**Values of minimum direct gaps across crystals that contain scandium**

Calculations with PBEsol in FLEUR give the minimum direct gaps of 10 crystals that contain scandium, collected in the table. Before the calculations, each crystal structure was relaxed with r2SCAN. Unlike the other columns, the mean atomic mass comes directly from the formula, not from the calculations. These results say nothing about the synthesis of the crystals, and several of them exist only as computed structures.

```
crystal             mean atomic mass (u)  minimum direct gap (eV)
Sc2AlInN4 (C2/m)                   35.97                      1.8
ScGa3C3 (P6_3/mmc)                 41.45                      1.5
ScInCu2O4 (C2/m)                   43.86                      1.2
YScIn2N4 (I-4m2)                   52.44                      1.2
LiScO2 (I4_1/amd)                  20.97                      3.9
ScAlIn2N4 (I-4m2)                  44.70                      1.1
ScIn3O6 (R3)                       48.54                      2.3
ScAlN2 (P4/nmm)                    24.99                      0.2
Ba2ScTaO6 (Fm-3m)                  59.66                      3.1
YSc2In2N5 (R-3m)                   47.85                      1.1
```

The minimum direct gap spans from 0.2 eV for ScAlN2 to 3.9 eV for LiScO2. No consistent trend connects the minimum direct gap with the mean atomic mass here. Averaged over the 4 crystals that contain oxygen, the minimum direct gap is 2.6 eV. The remaining crystals average 1.2 eV.